In this example, VASP and revTPSS were used to calculate the band gaps for 12 crystals that contain potassium, and the results are collected in the table below. As a preparation step, all crystal structures were relaxed with PBE. Unlike the other columns, the mean atomic mass comes from the formula alone, not from the calculations.

| crystal | structure | band gap (eV) | mean atomic mass (u) |
|---|---|---|---|
| K2TaNbS6 | P4/mmm | 0.00 | 54.4 |
| Rb2KScH6 | Fm-3m | 3.48 | 26.1 |
| K2ZrZnO4 | F-43m | 2.07 | 37.3 |
| RbKLa2Se4 | C2/m | 2.38 | 89.8 |
| K3GaP2 | C2/c | 1.50 | 41.5 |
| KAgMo2C2 | P-6m2 | 0.00 | 60.5 |
| KScF4 | I-4m2 | 6.32 | 26.7 |
| KTi2BiO6 | P4/mmm | 1.91 | 44.0 |
| K2AgBi | Cmcm | 0.79 | 98.8 |
| KAlF4 | I-4m2 | 6.79 | 23.7 |
| K2TaNbS6 | Fm-3m | 0.00 | 54.4 |
| K2Na3Ag3Se4 | Cm | 1.11 | 65.6 |

As a general pattern, the mean atomic mass tends to be lower where the band gap is larger. Some crystals may not follow it. Looking closely, RbKLa2Se4 and K2TaNbS6 (P4/mmm) do not fit the pattern. The band gap is 2.38 eV for RbKLa2Se4 and 0.00 eV for K2TaNbS6 (P4/mmm), while the mean atomic mass is 89.8 u for RbKLa2Se4 and 54.4 u for K2TaNbS6 (P4/mmm), so the mean atomic mass of RbKLa2Se4 is higher.

Likewise, comparing K2Na3Ag3Se4 and K2TaNbS6 (Fm-3m) shows that the tendency does not always hold. The band gap is larger for K2Na3Ag3Se4 (1.11 eV) than for K2TaNbS6 (Fm-3m) (0.00 eV), but the mean atomic mass is higher for K2Na3Ag3Se4 (65.6 u) than for K2TaNbS6 (Fm-3m) (54.4 u). Of the crystals listed, 3 contain silver. Their mean band gap is 0.63 eV, while the others have a mean of 2.72 eV.